The table below lists the maximum atomic spin moment and band gap of 8 crystals that contain fluorine, as calculated with TPSS in VASP. All structures used here were previously relaxed with PBEsol. The mean atomic mass in the table is not a result of the calculations but follows directly from the chemical formula.

```
crystal,structure,max. spin moment of an atom (μB),mean atomic mass (u),band gap (eV)
NaMnF3,cubic perovskite,4.5,27.0,1.390
VF2,rutile,2.7,29.6,0.950
KMnF3,cubic perovskite,4.5,30.2,2.692
RbMnF3,cubic perovskite,4.5,39.5,3.161
Cs2NaCoF6,Fm-3m,3.1,46.2,0.000
Cs2CoCuF6,Fm-3m,2.8,50.2,0.000
Cs2CoAgF6,Fm-3m,2.8,54.7,0.000
SrMnSbF,P4/nmm,3.6,70.8,0.389
```

Crystals with a larger maximum atomic spin moment tend, on the whole, to have a larger band gap as well. An exception is Cs2NaCoF6 compared with VF2: its maximum atomic spin moment is larger, 3.1 μB against 2.7 μB, yet its band gap, 0.000 eV, is smaller than the 0.950 eV of VF2. The 4 crystals that contain manganese have a mean maximum atomic spin moment of 4.3 μB, against 2.9 μB for the remaining entries.